Densities of states near the Fermi level for a set of crystals of four elements

This table gives calculated densities of states near the Fermi level for 8 crystals of four elements. The method is PBE+SOC, and the calculations were done in GPAW. The structures come from an earlier relaxation with PBEsol. No calculation lies behind the mean atomic mass. It follows directly from the formula.

```
crystal            mean atomic mass (u)  DOS within 0.2 eV of the Fermi level (states/eV per atom)
TiTaW2Mo4 (R-3m)                    123                                                      0.594
TaW3Si3Ge (Pmm2)                    111                                                      0.498
TaNbW2Mo4 (R-3m)                    128                                                      0.468
BaPd2TeC (P4mm)                      98                                                      0.414
Ti4AlSnC2 (P-6m2)                    45                                                      0.352
TiWMoSi6 (Fmm2)                      55                                                      0.322
NbWMoSi6 (Fmm2)                      60                                                      0.291
GaInSbAs (P3m1)                      95                                                      0.100
```

At one end of the density of states near the Fermi level column stands TiTaW2Mo4 with 0.594 states/eV per atom. At the other end stands GaInSbAs with 0.100 states/eV per atom. Where the density of states near the Fermi level is higher, the mean atomic mass is mostly higher too. Compare Ti4AlSnC2 with GaInSbAs. With 0.352 states/eV per atom against 0.100 states/eV per atom, Ti4AlSnC2 has the higher density of states near the Fermi level. Its mean atomic mass, however, is lower, at 45 u against 95 u. The mean density of states near the Fermi level is 0.520 states/eV per atom for the 3 crystals that contain tantalum and 0.296 states/eV per atom for all others.